**Calculated mean nearest-neighbour distance and energy above the bulk for sheets that contain germanium**

Listed below are 9 sheets that contain germanium with their mean nearest-neighbour distance and energy above the bulk, all calculated in UPET with PET-OMat-S+D3(BJ).

```
crystal              form  mean nearest-neighbour distance (Å)  energy above the bulk (J/m²)
ZrGeTe4      single layer                               2.7451                         0.532
SiGeP2           2 layers                               2.2970                         0.348
GeSnBi4Te8       2 layers                               3.0139                         0.503
CrGeTe3          2 layers                               2.5902                         0.449
Hg2GeO4          2 layers                               1.8570                         0.731
GeSnSe2S2        3 layers                               2.5274                         0.366
GeP              2 layers                               2.3536                         0.446
GeSn3Se8     single layer                               2.6525                         0.368
Ga3TlGe4Te4      2 layers                               2.5526                         0.326
```

The energy above the bulk ranges from 0.326 J/m² for Ga3TlGe4Te4 to 0.731 J/m² for Hg2GeO4. Across these crystals, the mean nearest-neighbour distance gives no clear guide to the energy above the bulk.